Below are 14 crystals of space group C2/m. For each, the table gives volume per atom and minimum direct gap, calculated with PBEsol in SIESTA.

| crystal | volume per atom (Å³) | minimum direct gap (eV) |
|---|---|---|
| Si5Sn | 22.4 | 0.31 |
| GaInS3 | 21.3 | 0.17 |
| Mg4ZnSe5 | 20.4 | 1.38 |
| Mg3ZnSe4 | 20.2 | 1.25 |
| Sr2SiCN4 | 17.6 | 1.65 |
| Mg4ZnS5 | 17.4 | 2.14 |
| LaScAu2O4 | 16.2 | 2.35 |
| LaGaAu2O4 | 15.5 | 1.04 |
| Na5LiF6 | 11.8 | 6.35 |
| ZrHf2SnO8 | 10.9 | 2.27 |
| Al3InO6 | 10.8 | 3.14 |
| Zr3Hf2O10 | 10.8 | 3.62 |
| Sc3Ga2N5 | 10.6 | 1.48 |
| MgTiO3 | 10.5 | 2.83 |

The largest minimum direct gap belongs to Na5LiF6 (6.35 eV). The smallest minimum direct gap belongs to GaInS3 (0.17 eV). In most cases, the volume per atom is smaller when the minimum direct gap is larger. This is a tendency, not a law. Not every crystal fits. LaScAu2O4 has a larger minimum direct gap than Sc3Ga2N5 (2.35 eV against 1.48 eV), but a larger volume per atom (16.2 Å³ against 10.6 Å³). Split the table in two. The 3 crystals that contain gallium average 0.90 eV in minimum direct gap, the others 2.48 eV.